Below are the density of states near the Fermi level and elastic constant C44 for 9 crystals that contain carbon. I computed every value with r2SCAN in the unnamed plane-wave code.

| crystal | structure | DOS within 0.2 eV of the Fermi level (states/eV per atom) | C44 (GPa) |
|---|---|---|---|
| V2SiC | P4/mmm | 0.710 | 61.37 |
| Hf2TaC2N | P3m1 | 0.248 | 203.00 |
| TaNbC2 | P-4m2 | 0.376 | 89.36 |
| HfTa2C3 | I4/mmm | 0.275 | 200.29 |
| GaCd3C | Pm-3m | 0.351 | 13.63 |
| VWC2 | P-3m1 | 0.631 | 252.91 |
| Zr3CN2 | I4/mmm | 0.261 | 159.88 |
| NbMoSiC | P-6m2 | 0.392 | 198.83 |
| HfTiC2 | I4_1/amd | 0.126 | 179.79 |

- V2SiC has the highest density of states near the Fermi level in the table (0.710 states/eV per atom), and HfTiC2 has the lowest density of states near the Fermi level (0.126 states/eV per atom).
- I checked whether the elastic constant C44 tracks the density of states near the Fermi level, and in this set it does not in any clear way.
- Mean density of states near the Fermi level: 0.216 states/eV per atom over the 3 crystals that contain hafnium, 0.454 states/eV per atom over all others.